## Table of Debye temperature, elastic constant C44 and density for crystals of three elements

Here you find calculated Debye temperature, elastic constant C44 and density for 8 crystals of three elements. The method is PET-MAD-S 1.6, and the program is UPET 0.3.1.

```
crystal           elastic Debye temperature (K)  C44 (GPa)  density (g/cm³)
Si4GeC5 (I-4m2)                          996.48     224.70             3.82
Sc4AlN5 (I4/m)                           925.97     179.47             4.29
GaAlN2 (P3m1)                            742.78     102.95             4.75
TiCu4Pt (F-43m)                          369.52      73.46            10.85
Al2In3P5 (R3m)                           349.64      31.88             3.90
CdPbSe2 (R-3m)                           198.60      28.09             7.61
Mg5TeSe4 (I-4m2)                         247.12      24.50             3.38
HfPt4Ge (P-6m2)                          173.59      18.42            17.53
```

HfPt4Ge has the lowest Debye temperature of all entries. Si4GeC5 has the highest Debye temperature. Compare the elastic constant C44 and Debye temperature columns. Mostly, where the elastic constant C44 is higher, the Debye temperature is higher too. Not all crystals follow it. CdPbSe2 has a higher elastic constant C44 than Mg5TeSe4, 28.09 GPa versus 24.50 GPa. Its Debye temperature, however, is lower: 198.60 K versus 247.12 K.